This table collects the calculated c-axis product of resistivity and mean free path, bulk modulus and c-axis Drude plasma energy of 14 crystals that contain aluminium. VASP serves for all calculations, which use PBEsol.

```
crystal,structure,c-axis product of resistivity and mean free path (×10⁻¹⁶ Ω m²),bulk modulus (GPa),c-axis Drude plasma energy (eV)
TiAl2Ir,I-4m2,6.79,175.69,6.045
Al2Co,CdI2 type,7.57,124.25,6.454
Hf2Al3Rh,R-3m,9.76,151.77,4.458
TaAlPt2,P4/mmm,10.66,234.57,5.506
AlCuAgIr,P3m1,11.63,170.35,5.799
ZrAl2Ru3,P-3m1,12.14,210.15,4.191
Al3CuAg,P3m1,13.71,100.87,5.672
Al3CoNiRh,P4mm,14.09,189.76,4.112
SrMg2AlIn,I4mm,14.89,40.21,4.837
Ti2AlW,P4/mmm,16.21,153.68,3.415
AlCo,CsCl type,16.72,194.00,4.076
ScHfAl,P4/nmm,20.84,78.54,2.561
AlCo2Ge2,P-3m1,21.20,156.81,3.537
TaAl3Ru2,P4mm,39.66,193.99,2.086
```

The table spans bulk modulus values between 40.21 GPa, for SrMg2AlIn, and 234.57 GPa, for TaAlPt2. The c-axis Drude plasma energy and the bulk modulus show no clear relation in this table.